For 13 crystals that contain tellurium, we calculated longitudinal speed of sound and elastic constant C12 with PET-MAD-S 1.6, using UPET 0.3.1. The results are given in the following table. The mean atomic mass requires no calculation of the crystal. It is obtained from the formula alone.

| crystal | structure | longitudinal speed of sound (km/s) | mean atomic mass (u) | C12 (GPa) |
|---|---|---|---|---|
| K2Ag2TeSe | P4mm | 3.09 | 83.4 | 9.7 |
| Na2Ag2TeSe | P4mm | 3.15 | 78.0 | 13.3 |
| KLaTe2 | R-3m | 3.15 | 108.3 | 13.4 |
| ZnCd2Te3 | I-4m2 | 3.32 | 112.2 | 20.8 |
| Mg6Te5Se | P-3m1 | 4.41 | 71.9 | 26.2 |
| Cd2HgTe3 | P3m1 | 2.79 | 134.7 | 31.3 |
| HgZnTe2 | P6_3mc | 3.14 | 130.3 | 32.1 |
| HgCdTe2 | P3m1 | 2.93 | 142.1 | 32.1 |
| Cd5Te2Se2S | R3m | 3.44 | 100.7 | 33.3 |
| BeCdTeSe | P3m1 | 3.97 | 82.0 | 34.6 |
| Be5TeS4 | I-4m2 | 7.17 | 30.1 | 34.7 |
| AlGaCu2Te4 | I-4 | 3.86 | 91.8 | 42.3 |
| NbRe3Te4S4 | R3m | 3.48 | 107.5 | 55.4 |

At the upper end of the longitudinal speed of sound column stands Be5TeS4 with 7.17 km/s. At the lower end stands Cd2HgTe3 with 2.79 km/s. There is a general tendency for the mean atomic mass to be lower in crystals whose longitudinal speed of sound is higher. Not every pair follows the rule. For ZnCd2Te3 the longitudinal speed of sound is 3.32 km/s and for K2Ag2TeSe it is 3.09 km/s, yet the mean atomic mass of ZnCd2Te3 (112.2 u) is higher than that of K2Ag2TeSe (83.4 u). If the table is split into the 3 crystals that contain sulfur and the remainder, the mean longitudinal speed of sound is 4.70 km/s in the first group and 3.38 km/s in the second. Na2Ag2TeSe and HgZnTe2 have nearly the same longitudinal speed of sound (3.15 km/s and 3.14 km/s), but their mean atomic mass differs clearly: 78.0 u against 130.3 u.